**Table of lattice parameter c and density for crystals of space group Ibam**

The table below lists 7 crystals of space group Ibam. For each crystal it gives the lattice parameter c and density. All values were calculated with PBE+D3 in VASP.

```
crystal	c (Å)	density (g/cm³)
Sr2HgP2	6.294	5.36
Sr2CdP2	6.220	4.32
GeSe2	6.182	4.29
SnSe2	6.671	4.62
SiSe2	5.870	3.60
BeCl2	5.218	1.92
Sr2ZnP2	6.160	4.08
```

Now compare the density with the lattice parameter c. Crystals with a higher density mostly have a larger lattice parameter c as well. This is a tendency, not a strict rule. The trend has exceptions, and Sr2HgP2 and SnSe2 are one example. Sr2HgP2 has a higher density than SnSe2 (5.36 g/cm³ versus 4.62 g/cm³). Still, the lattice parameter c of Sr2HgP2 is smaller (6.294 Å versus 6.671 Å). Consider Sr2ZnP2 4.08 g/cm³, Sr2CdP2 4.32 g/cm³, Sr2HgP2 5.36 g/cm³. From one crystal to the next, one element is replaced by the next heavier one in its group. Each time, the density increases. Which crystal has the highest density? The answer is Sr2HgP2, with 5.36 g/cm³. The lowest density is found for BeCl2, with 1.92 g/cm³.